Using VASP and r2SCAN, I worked out the electron affinity and surface energy of 9 films with (100) faces that contain carbon. The results are gathered in the table.

```
crystal	crystal structure	film	electron affinity (eV)	surface energy (J/m²)
CsCSN(100)	Pnma	4.0 Å	1.122	0.12
CO2(100)	P4_12_12	8.1 Å	3.373	0.22
Li2CN2(100)	I4/mmm	5.5 Å	1.141	0.44
LiC(100)	Immm	5.4 Å	2.398	0.60
Si4SnC(100)	Imm2	3.6 Å	3.945	0.82
Si2GeSnC2(100)	I-4m2	3.5 Å	3.599	0.90
LaBC(100)	I4mm	9.9 Å	1.681	0.94
SiC(100)	C2/m	10.0 Å	3.377	1.34
HfSi4C5(100)	I-4	14.1 Å	5.070	3.81
```

Crystals with a larger electron affinity mostly turn out to have a higher surface energy as well. The tendency does not hold for CO2(100) compared with LaBC(100). Although the electron affinity of CO2(100) is larger (3.373 eV against 1.681 eV), its surface energy, 0.22 J/m², is lower than the 0.94 J/m² of LaBC(100).